Mean nearest-neighbour distance, work function and surface energy of films that contain niobium

For 7 films that contain niobium, the table gives the mean nearest-neighbour distance, work function and surface energy as PBEsol calculations in VASP yield them.

```
crystal          crystal structure    film  mean nearest-neighbour distance (Å)  work function (eV)  surface energy (J/m²)
NbS2(001)                 I4_1/amd  11.9 Å                               2.3912               5.144                  0.606
TaNbW2Mo2(010)                Amm2   9.0 Å                               2.7050               4.702                  3.073
TaNbP2(010)                   Imm2   5.0 Å                               2.4394               4.661                  3.022
NbSi2B(11-20)                  R3m   6.2 Å                               2.1096               3.951                  1.466
Zr2NbN3(10-10)               P-3m1  11.0 Å                               2.1380               3.815                  2.664
TiNb3CN3(11-20)                R3m   7.7 Å                               2.0497               3.693                  2.779
ZrNb(001)                   P2_1/m  22.6 Å                               2.8001               3.446                  1.809
```

Across the table, the surface energy and the mean nearest-neighbour distance appear unrelated. ZrNb(001) has the largest mean nearest-neighbour distance in the table, 2.8001 Å, and TiNb3CN3(11-20) the smallest, 2.0497 Å.